Elastic constant C11 and volume per atom of crystals of space group P-6m2, computed values

Listed here are 11 crystals of space group P-6m2 together with their elastic constant C11 and volume per atom, which were computed with PET-OMat-S using UPET 0.3.1.

| crystal | C11 (GPa) | volume per atom (Å³) |
|---|---|---|
| Al2Ni7Si2 | 287 | 11.850 |
| In2Ni3Cu | 143 | 14.316 |
| RbTl6Au4 | 44 | 27.943 |
| YGaIn2O6 | 209 | 13.564 |
| Al6CoCu | 132 | 14.897 |
| Mn6GaSn | 142 | 13.225 |
| TaZnN2 | 453 | 10.748 |
| CoRu2Mo | 372 | 13.596 |
| TaSiC2 | 282 | 12.048 |
| NbCo4W | 379 | 12.361 |
| HfNbC2 | 405 | 12.450 |

Among the entries, RbTl6Au4 has the largest volume per atom at 27.943 Å³, while TaZnN2 has the smallest, at 10.748 Å³. The elastic constant C11 and the volume per atom tend to move in opposite directions: where the elastic constant C11 is higher, the volume per atom is mostly smaller. The tendency does not hold for every pair. HfNbC2 has the higher elastic constant C11 (405 GPa against 287 GPa for Al2Ni7Si2), yet its volume per atom of 12.450 Å³ is larger than that of Al2Ni7Si2, at 11.850 Å³.